**Calculated lattice parameter a, band gap and Fermi velocity of crystals with the half-Heusler structure**

All lattice parameter a, band gap and Fermi velocity values in the following table come from r2SCAN+rVV10 calculations in VASP 6.6.1. The table covers 11 crystals with the half-Heusler structure.

| crystal | a (Å) | band gap (eV) | mean Fermi velocity (×10⁵ m/s) |
|---|---|---|---|
| TiCoSi | 5.5290 | 0.00 | 1.6 |
| CoWSi | 5.5112 | 0.00 | 2.4 |
| VRuSi | 5.6774 | 0.00 | 2.4 |
| ZnAgN | 5.4148 | 0.00 | 2.6 |
| YPdSn | 6.5937 | 0.00 | 3.2 |
| NbRuSi | 5.8784 | 0.00 | 3.3 |
| ScPdSn | 6.3563 | 0.00 | 3.7 |
| InNiSn | 6.1466 | 0.00 | 10.2 |
| InAuSn | 6.6013 | 0.00 | 11.3 |
| LiInSn | 6.4620 | 0.00 | 11.5 |
| InCuSn | 6.3250 | 0.00 | 11.7 |

As a rule, where the Fermi velocity is higher, the lattice parameter a is larger too. Among the exceptions I count InNiSn and YPdSn. Here the crystal with the higher Fermi velocity, InNiSn (10.2 ×10⁵ m/s against 3.2 ×10⁵ m/s), has the smaller lattice parameter a (6.1466 Å against 6.5937 Å). ZnAgN and TiCoSi likewise go against the trend. I get 2.6 ×10⁵ m/s and 1.6 ×10⁵ m/s for the Fermi velocity of ZnAgN and TiCoSi, so ZnAgN has the higher Fermi velocity. Its lattice parameter a, however, is smaller: 5.4148 Å for ZnAgN and 5.5290 Å for TiCoSi. Of all entries, InAuSn has the largest lattice parameter a, at 6.6013 Å, and ZnAgN the smallest, at 5.4148 Å.